### The maximum zone-centre phonon frequency without LO shift, minimum direct gap and minimum optical phonon frequency of crystals of three elements

The table below lists the maximum zone-centre phonon frequency without LO shift, minimum direct gap and minimum optical phonon frequency of 6 crystals of three elements, which we calculate with BLYP+D3(BJ) in SIESTA. We take the mean atomic mass directly from the formula rather than from the calculations.

\begin{tabular}{lrrrrr}
\hline
crystal & structure & max. phonon at Γ, no LO shift (cm⁻¹) & minimum direct gap (eV) & min. optical phonon at Γ (cm⁻¹) & mean atomic mass (u) \\
\hline
NaNO2 & Imm2 & 1263.68 & 2.49 & 152.1 & 17 \\
KNaH2 & P4/mmm & 915.16 & 2.85 & 84.4 & 16 \\
Ba2PI & R-3m & 216.91 & 1.57 & 61.0 & 108 \\
Mg2PI & R-3m & 320.43 & 1.43 & 38.1 & 52 \\
Ga4Se3S & R3m & 324.69 & 0.54 & 32.3 & 68 \\
Ag3PS4 & I-42m & 472.22 & 1.38 & -35.2 & 60 \\
\hline
\end{tabular}

In most cases, a crystal with a higher minimum optical phonon frequency also has a larger minimum direct gap. The tendency does not hold for NaNO2 and KNaH2. With 152.1 cm⁻¹ against 84.4 cm⁻¹, NaNO2 has the higher minimum optical phonon frequency, yet its minimum direct gap is smaller: 2.49 eV against 2.85 eV. The minimum direct gap ranges from 0.54 eV for Ga4Se3S to 2.85 eV for KNaH2. Whenever the table shows a negative phonon frequency, the value corresponds to an imaginary frequency and signals that this form of the structure is not stable.